### Computed band gap, mean nearest-neighbour distance and surface energy for films that contain magnesium

In the following table, 7 films that contain magnesium are compared by their band gap, mean nearest-neighbour distance and surface energy, as calculated with PBE+D3 in SIESTA 5.4.2.

\begin{tabular}{lrrrrr}
\hline
crystal & crystal structure & film & band gap (eV) & mean nearest-neighbour distance (Å) & surface energy (J/m²) \\
\hline
MgPbO2(100) & P4/nmm & 4.8 Å & 0.00 & 2.07 & 1.5 \\
MgO(001) & rock salt & 4.2 Å & 3.67 & 2.12 & 1.4 \\
Mg2Zn3Te5(010) & R3m & 4.4 Å & 2.83 & 2.67 & 0.4 \\
MgZnSe2(11-20) & R3m & 4.1 Å & 2.94 & 2.46 & 0.6 \\
MgZnTe2(11-20) & P3m1 & 8.8 Å & 2.45 & 2.68 & 0.4 \\
MgZnO2(010) & Cmmm & 3.9 Å & 0.00 & 1.94 & 3.5 \\
MgZn3CdSe5(11-20) & R3m & 4.1 Å & 2.70 & 2.46 & 0.5 \\
\hline
\end{tabular}

Of the crystals listed, MgZnTe2(11-20) has the largest mean nearest-neighbour distance, at 2.68 Å, and MgZnO2(010) has the smallest, at 1.94 Å. Across the table, the surface energy is usually lower where the mean nearest-neighbour distance is larger.